The volume per atom, effective hole mass and effective electron mass of crystals of two elements

This table lists the volume per atom, effective hole mass and effective electron mass of 6 crystals of two elements. All values were calculated with PBE in CP2K.

```
crystal	structure	volume per atom (Å³)	hole mass (mₑ)	electron mass (mₑ)
ZnTe	zinc blende	29.80	0.2	0.07
SnO2	I4_1/amd	14.47	5.1	0.17
Si9Ge5	R3m	21.58	0.2	0.26
AsF3	Fm-3m	10.14	1.7	0.44
LiS	P6_3/mmc	16.46	0.9	0.50
NaF	rock salt	13.01	2.5	0.56
```

A rough rule holds in this set. A larger effective hole mass tends to come with a smaller volume per atom. Treat it as a tendency only. Here is a case that breaks the rule. SnO2 has an effective hole mass of 5.1 mₑ, AsF3 one of 1.7 mₑ. So the effective hole mass is larger for SnO2. Its volume per atom is 14.47 Å³, though, and that is larger than 10.14 Å³ for AsF3.